# Density of states near the Fermi level, density and mean nearest-neighbour distance in a set of crystals of space group I4/mmm

Below are the density of states near the Fermi level, density and mean nearest-neighbour distance of 11 crystals of space group I4/mmm. They were calculated with AM05. The program was SIESTA. Mean atomic mass comes directly from the formula. The calculations do not produce it.

```
crystal,DOS within 0.2 eV of the Fermi level (states/eV per atom),mean atomic mass (u),density (g/cm³),mean nearest-neighbour distance (Å)
Zr2Ag,0.612,96.8,7.8,2.99
Hf2Ag,0.410,155.0,13.0,2.96
AlCd2,0.347,83.9,6.9,2.83
Ti2Ag,0.686,67.9,6.8,2.81
Zn3Cd,0.304,77.1,8.3,2.79
Al3Cu,0.341,36.1,4.1,2.74
InCu2,0.221,80.6,9.3,2.59
FeNi2,0.849,57.7,9.1,2.46
Ga2SeO2,0.192,50.1,6.2,2.22
YSc2N3,0.027,36.8,4.9,2.21
YSc4N5,0.030,33.9,4.7,2.21
```

Going down the group in Ti2Ag 2.81 Å, Zr2Ag 2.99 Å, Hf2Ag 2.96 Å, the mean nearest-neighbour distance neither rises nor falls all the way. Crystals with a higher mean atomic mass mostly have a larger mean nearest-neighbour distance as well. InCu2 and Ti2Ag go against this tendency. The mean atomic mass of InCu2 is higher, at 80.6 u against 67.9 u. Yet its mean nearest-neighbour distance is smaller, at 2.59 Å against 2.81 Å.